Computed volume per atom and basal-plane phonon-limited resistivity at 300 K for crystals of three elements

The table below gives volume per atom and basal-plane phonon-limited resistivity at 300 K for 9 crystals of three elements. All values were obtained from r2SCAN calculations carried out in the unnamed plane-wave code.

| crystal | volume per atom (Å³) | basal-plane phonon-limited resistivity at 300 K (μΩ cm) |
|---|---|---|
| Al4CuIr5 (P4/mmm) | 13.294 | 5 |
| AlGaNi2 (P4/mmm) | 11.822 | 7 |
| TiCuMo (P4/nmm) | 14.479 | 11 |
| MgNbPt2 (P4/mmm) | 15.825 | 11 |
| Ti2SnC (P6_3/mmc) | 14.885 | 11 |
| InAu2Sb (P-6m2) | 22.879 | 14 |
| Ti2GeC (P6_3/mmc) | 13.295 | 17 |
| In2Ni3S2 (R-3m) | 16.084 | 20 |
| WMoC2 (P-3m1) | 10.476 | 30 |

Among these crystals, InAu2Sb has the largest volume per atom, 22.879 Å³, and WMoC2 the smallest, 10.476 Å³. No systematic connection between the volume per atom and the basal-plane phonon-limited resistivity at 300 K is apparent in these results. Al4CuIr5 and Ti2GeC have nearly the same volume per atom, 13.294 Å³ and 13.295 Å³, but clearly different basal-plane phonon-limited resistivities at 300 K, 5 μΩ cm and 17 μΩ cm.